Listed below are the density and volume per atom of 8 crystals that contain gallium. The values were calculated with the unnamed plane-wave code at the PBE+SOC level. The mean atomic mass column is determined by the formula of each crystal, not by the calculations.

```
crystal,density (g/cm³),mean atomic mass (u),volume per atom (Å³)
GaGe (zinc blende),4.86,71.18,24.34
GaP (rock salt),4.87,50.35,17.18
GaAs (zinc blende),5.07,72.32,23.68
GaSb (zinc blende),5.30,95.74,29.99
GaAs (WC type),5.80,72.32,20.69
GaN (zinc blende),5.91,41.87,11.76
GaAs (Pmm2),6.04,72.32,19.89
GaAs (Imm2),6.20,72.32,19.37
```

With 29.99 Å³, the volume per atom of GaSb is the largest in the set. The smallest volume per atom, 11.76 Å³, is calculated for GaN. A broad positive correlation between volume per atom and mean atomic mass is observed, with a larger volume per atom mostly going together with a higher mean atomic mass. An exception is provided by GaGe and GaAs (Pmm2): GaGe has the larger volume per atom (24.34 Å³ against 19.89 Å³), yet its mean atomic mass is lower (71.18 u against 72.32 u).